Here we present density and volume per atom for 17 crystals that contain sodium, all calculated with PBE in the unnamed plane-wave code.

\begin{tabular}{lrrr}
\hline
crystal & structure & density (g/cm³) & volume per atom (Å³) \\
\hline
Na2Hg2Se3 & R-3m & 5.7 & 28.4 \\
Na3Te4 & P4/mmm & 4.6 & 30.0 \\
Na2Hg & CdI2 type & 4.4 & 30.8 \\
NaCuH2 & P-6m2 & 3.7 & 10.0 \\
Na2Te2H & P4/mmm & 3.6 & 28.2 \\
Na3Te2 & R-3m & 3.4 & 31.3 \\
NaFe & CsCl type & 3.3 & 19.7 \\
Na2GaOsC6N6 & Fm-3m & 2.7 & 17.9 \\
RbNaP3 & P6\_3/mmc & 2.5 & 26.3 \\
Na2CO3 & P6\_3/mmc & 2.3 & 12.8 \\
NaV & rock salt & 2.3 & 26.9 \\
Na3SF & P4/mbm & 2.2 & 17.9 \\
BaNaMg6 & Amm2 & 2.2 & 28.9 \\
Na4BI & Immm & 2.2 & 29.4 \\
Na3S2 & P-3m1 & 1.9 & 23.3 \\
KNa3Ge & Pm-3m & 1.5 & 38.9 \\
Na2H3 & R-3c & 1.2 & 13.9 \\
\hline
\end{tabular}

Here the density and the volume per atom appear largely unrelated. The density follows from the mean atomic mass in u divided by the volume per atom in Å³, times 1.6605 for g/cm³. Calculations with PBE typically overestimate volumes slightly, so the densities are slightly underestimated.